## Crystals that contain iron and their density of states near the Fermi level and degree of spin polarisation near the Fermi level

This table covers 12 crystals that contain iron. It gives their density of states near the Fermi level and degree of spin polarisation near the Fermi level, calculated with PBEsol. The program was CP2K. Unlike the other columns, the mean atomic mass follows from the formula.

<table>
<tr><th>crystal</th><th>DOS within 0.2 eV of the Fermi level (states/eV per atom)</th><th>degree of spin polarisation (%)</th><th>mean atomic mass (u)</th></tr>
<tr><td>Fe2B (I4/mcm)</td><td>0.7</td><td>19</td><td>40.83</td></tr>
<tr><td>CrAlFe2 (Heusler)</td><td>0.9</td><td>92</td><td>47.67</td></tr>
<tr><td>LaFe2BiO6 (P4/mmm)</td><td>0.5</td><td>61</td><td>55.56</td></tr>
<tr><td>Fe3Co (P4/mmm)</td><td>0.5</td><td>7</td><td>56.62</td></tr>
<tr><td>FeCo (P2_1/m)</td><td>0.8</td><td>64</td><td>57.39</td></tr>
<tr><td>FeCoNi2 (Pmmm)</td><td>0.8</td><td>62</td><td>58.04</td></tr>
<tr><td>AlFeNiRh (Pmmm)</td><td>0.9</td><td>69</td><td>61.11</td></tr>
<tr><td>FeNi6Pt (P4/mmm)</td><td>1.2</td><td>66</td><td>75.39</td></tr>
<tr><td>AlFe2W (Heusler)</td><td>0.8</td><td>90</td><td>80.63</td></tr>
<tr><td>Zn2FeW (P4/mmm)</td><td>0.4</td><td>7</td><td>92.61</td></tr>
<tr><td>LuFe2 (cubic Laves)</td><td>0.9</td><td>15</td><td>95.55</td></tr>
<tr><td>HfFe2 (cubic Laves)</td><td>0.7</td><td>1</td><td>96.73</td></tr>
</table>

The degree of spin polarisation near the Fermi level is highest for CrAlFe2, 92 %, and lowest for HfFe2, 1 %. There is a positive tendency. Where the density of states near the Fermi level is higher, the degree of spin polarisation near the Fermi level is mostly higher too. Not every pair fits. For LuFe2 the density of states near the Fermi level is 0.9 states/eV per atom and the degree of spin polarisation near the Fermi level is 15 %. For FeCo they are 0.8 states/eV per atom and 64 %. The degree of spin polarisation near the Fermi level of LuFe2 is lower, although its density of states near the Fermi level is higher. The mean degree of spin polarisation near the Fermi level is 84 % for the 3 crystals that contain aluminium, and 34 % for the rest.